Overview of mean nearest-neighbour distance and density for crystals of two elements

For 15 crystals of two elements we calculated the mean nearest-neighbour distance and density with PBEsol in GPAW, and the results are in the table below. Keep in mind that the mean atomic mass is worked out from the formula alone.

| crystal | structure | mean nearest-neighbour distance (Å) | density (g/cm³) | mean atomic mass (u) |
|---|---|---|---|---|
| SrPb | Cmcm | 3.2569 | 6.9 | 147.4 |
| Ga3Hg | P6_3/mmc | 2.9711 | 8.7 | 102.4 |
| Ag7Pd | Pmm2 | 2.8197 | 10.9 | 107.7 |
| Hf3V2 | P3m1 | 2.7839 | 11.4 | 127.5 |
| HfGe | rock salt | 2.6897 | 10.7 | 125.6 |
| In2Se3 | R-3c | 2.6870 | 6.1 | 93.3 |
| Nb7Pt6 | R-3m | 2.6629 | 14.1 | 140.1 |
| AlOs | CsCl type | 2.5937 | 13.4 | 108.6 |
| WSi2 | P6_422 | 2.5644 | 9.9 | 80.0 |
| GaW3 | Pm-3n | 2.5502 | 17.0 | 155.3 |
| SiGe3 | P-6m2 | 2.4181 | 4.6 | 61.5 |
| CrP | rock salt | 2.4039 | 5.0 | 41.5 |
| SiGe | Cc | 2.3854 | 3.9 | 50.4 |
| Si3Ge | Pmma | 2.3689 | 3.1 | 39.2 |
| Be2Fe | P6_3/mmc | 2.1652 | 4.9 | 24.6 |

There is a rough trend that the density is higher where the mean atomic mass is higher. The trend breaks for SrPb and Ag7Pd. SrPb has a mean atomic mass of 147.4 u and Ag7Pd one of 107.7 u, yet the density is 6.9 g/cm³ for SrPb and 10.9 g/cm³ for Ag7Pd, so lower for SrPb.

With a volume per atom of 35.317 Å³ against 16.381 Å³ for Ag7Pd, the atoms of SrPb are spread out enough to make it the less dense of the two, despite their higher mass. SiGe3 and CrP are a further case. With a mean atomic mass of 61.5 u against 41.5 u, SiGe3 has the higher mean atomic mass, and still its density is lower: 4.6 g/cm³ for SiGe3, 5.0 g/cm³ for CrP. The volume per atom explains this one. It is 22.160 Å³ for SiGe3 and 13.892 Å³ for CrP, and that difference outweighs the heavier atoms of SiGe3, so SiGe3 ends up less dense. The mean density is 5.4 g/cm³ for the 4 crystals that contain silicon and 9.9 g/cm³ for all other crystals in the table. The highest density in the table belongs to GaW3 (17.0 g/cm³), the lowest density to Si3Ge (3.1 g/cm³).